### Crystals of three elements: calculated density and formation energy

For 14 crystals of three elements we collect here the density and formation energy, obtained from calculations with PBEsol in GPAW. It should be kept in mind that the mean atomic mass follows from the formula alone and is not a computed result.

```
crystal   structure  density (g/cm³)  formation energy (eV/atom)  mean atomic mass (u)
Re3SnC        Pm-3m             16.4                      0.4531                 137.9
Fe2CoPd        Cmcm              9.4                      0.0650                  69.3
In3Cu2Au      P-3m1              9.5                     −0.0795                 111.4
In4SbAs3      I-42m              5.7                     −0.1655                 100.7
Ti3Be2Ga      P-3m1              4.8                     −0.2177                  38.6
BeCd5Se6      P-3m1              6.9                     −0.4106                  87.1
BaSiGe       I4_1md              5.1                     −0.4605                  79.3
CoNi2Si6     I4/mmm              5.0                     −0.5192                  38.3
Ag2BrF         Amm2              6.9                     −0.5529                  78.7
CsCuS2         Cmcm              3.2                     −0.5982                  65.1
Hf3TaC4       Pm-3m             13.3                     −0.9331                  95.6
TiCO4          Cmmm              4.2                     −1.0592                  20.6
HfCdO3         C2/m              8.3                     −2.4528                  67.8
NaYF4          R-3m              3.8                     −3.6701                  31.3
```

There is a general tendency for the density to be higher where the mean atomic mass is higher. The tendency breaks down for In4SbAs3 and Fe2CoPd: In4SbAs3 has the higher mean atomic mass of the two (100.7 u against 69.3 u), yet its density (5.7 g/cm³) is lower than that of Fe2CoPd (9.4 g/cm³). Why is In4SbAs3 less dense than Fe2CoPd when its atoms are heavier? They take up more room, 29.5 Å³ per atom against 12.2 Å³, and since density is mass over volume, that settles it. In this set, no crystal exceeds Re3SnC in density (16.4 g/cm³), and none falls below CsCuS2 (3.2 g/cm³). For the 3 crystals that contain carbon, the density averages 11.3 g/cm³. The other crystals in the table average 6.2 g/cm³.